For 9 point defects in crystals that contain silicon, we collect here the density of states near the Fermi level, change in volume per atom and distance to the site's neighbours as obtained from PBE calculations carried out in VASP.

| crystal | crystal structure | defect | DOS within 0.4 eV of the Fermi level (states/eV per atom) | change in volume (%) | mean distance to neighbours (Å) |
|---|---|---|---|---|---|
| Si2GeC | Pmn2_1 | 25% B | 0.10 | 1.82 | 2.0024 |
| Si7C | Amm2 | Mg-doped, cell of 32 atoms | 0.15 | 1.19 | 2.5582 |
| Si3Ge3Sn4 | Imm2 | 25% Al | 0.17 | -3.89 | 2.6265 |
| NbSi3C4 | P3m1 | P-doped, cell of 32 atoms | 0.21 | 3.26 | 2.1921 |
| PtIrSiGe | Pm | 25% Zn, −1.5% biaxial strain in the (001) plane | 0.29 | -0.28 | 2.6886 |
| TiTaSi2C4 | P3m1 | 25% Al | 0.29 | 2.18 | 2.0073 |
| TiSi2 | Cmcm | 4.17% Ga, +1.5% biaxial strain in the (010) plane | 0.30 | 0.23 | 2.6565 |
| TiSiGe | F222 | 25% Nb | 0.31 | 0.59 | 2.7588 |
| PdPt3Si2 | C222 | Ag-doped, cell of 24 atoms | 0.32 | 1.00 | 2.7530 |

The highest density of states near the Fermi level in the table belongs to Ag-doped PdPt3Si2 (0.32 states/eV per atom), and the lowest to Si2GeC with 25% B (0.10 states/eV per atom). A larger distance to the site's neighbours generally goes along with a higher density of states near the Fermi level in this set. An example of an exception is provided by Si3Ge3Sn4 with 25% Al and TiTaSi2C4 with 25% Al. The distance to the site's neighbours is larger for Si3Ge3Sn4 with 25% Al (2.6265 Å) than for TiTaSi2C4 with 25% Al (2.0073 Å), but the density of states near the Fermi level is lower for Si3Ge3Sn4 with 25% Al, at 0.17 states/eV per atom against 0.29 states/eV per atom. The 3 crystals that contain titanium have a mean density of states near the Fermi level of 0.30 states/eV per atom, compared with 0.21 states/eV per atom for the rest.